Table of defect formation energy and outward shift of the neighbours for point defects in crystals that contain copper

The following table holds calculated values. It gives the defect formation energy and outward shift of the neighbours for 9 point defects in crystals that contain copper. The calculations used PET-OMat-S in UPET 0.3.1.

| crystal | crystal structure | defect | defect formation energy (eV) | mean outward shift of neighbours (Å) |
|---|---|---|---|---|
| Cu3PS4 | Pmn2_1 | Cu-on-S antisite (site 1 of 3), cell of 32 atoms | 2.5 | 0.23 |
| Cu5Pt | Cmmm | Pt vacancy, cell of 35 atoms | 1.7 | -0.05 |
| CuRh2Se4 | spinel | Cu-on-Rh antisite, cell of 28 atoms | 1.1 | 0.02 |
| Ni4CuAuSn2 | R-3m | Ni-on-Sn antisite, cell of 32 atoms | 1.1 | -0.07 |
| AlCu3 | P4/mmm | Cu-on-Al antisite, cell of 32 atoms | 0.9 | -0.01 |
| In4CuAg | I422 | Cu-on-In antisite, cell of 24 atoms | 0.5 | -0.02 |
| InCuSe2 | P3m1 | Cu-on-In antisite, cell of 36 atoms | 0.4 | -0.19 |
| MgCu | P4mm | Mg-on-Cu antisite (13-fold site), cell of 24 atoms | 0.4 | 0.07 |
| Na2Cu2TeO6 | C2/m | Na-on-Cu antisite, cell of 33 atoms | -1.5 | 0.23 |

In this table, the defect formation energy and the outward shift of the neighbours show no clear relation.

Every defect is neutral. The pure elements serve as the source and sink of the exchanged atoms.